**Crystals of space group P3m1 that contain tellurium and their calculated effective electron mass and lattice parameter a**

For 7 crystals of space group P3m1 that contain tellurium, the effective electron mass and lattice parameter a given below were obtained from WC calculations performed in SIESTA 5.4.2.

| crystal | electron mass (mₑ) | a (Å) |
|---|---|---|
| Mg3HgTe2S2 | 0.148 | 4.332 |
| MgZn5Te3Se3 | 0.098 | 4.208 |
| Mg2HgTe2Se | 0.090 | 4.504 |
| MgHgTe2 | 0.051 | 4.632 |
| MgZn2CdTe4 | 0.092 | 4.452 |
| MgZnCdTe3 | 0.100 | 4.493 |
| ZnBeTeSe | 0.187 | 3.977 |

Crystals with a larger effective electron mass tend to have a smaller lattice parameter a. Mg3HgTe2S2 and MgZn5Te3Se3 run counter to this trend. The effective electron mass is 0.148 mₑ for Mg3HgTe2S2 and 0.098 mₑ for MgZn5Te3Se3, whereas the lattice parameter a is 4.332 Å and 4.208 Å, so that the lattice parameter a of Mg3HgTe2S2 is larger despite its larger effective electron mass.